Table of work function and density of states near the Fermi level, films with (010) faces

Below, 9 films with (010) faces with their work function and density of states near the Fermi level, each value calculated at the LDA level in VASP. Geometries come from an earlier relaxation with PBEsol.

```
crystal            crystal structure                     film  work function (eV)  DOS within 0.2 eV of the Fermi level (states/eV per atom)
TiNi8Si2Ge(010)                    –  10 Å, Ti at the surface               3.691                                                      0.673
PdPtGe2(010)                  P2_1/m                    5.5 Å               4.852                                                      0.465
TaNbW2Mo2(010)                  Amm2                    9.0 Å               4.856                                                      0.722
TaMo(010)                       Cmmm                   13.8 Å               4.904                                                      0.762
TiNbMo2(010)                       –   9 Å, Nb at the surface               4.931                                                      0.964
Ti2Cr3Mo5(010)                     –  11 Å, Ti at the surface               4.969                                                      0.880
Pt2SiGe(010)                  P2_1/m                    7.3 Å               5.003                                                      0.377
AuSe(010)                          –   8 Å, Au at the surface               5.240                                                      0.280
Ir3Ru3Se2O10(010)                  –  10 Å, Se at the surface               5.364                                                      0.698
```

There is no discernible trend of density of states near the Fermi level with work function among these entries. With work function at 4.969 eV and 5.003 eV, Ti2Cr3Mo5(010) and Pt2SiGe(010) are almost equal there, yet their density of states near the Fermi level differs: 0.880 states/eV per atom against 0.377 states/eV per atom.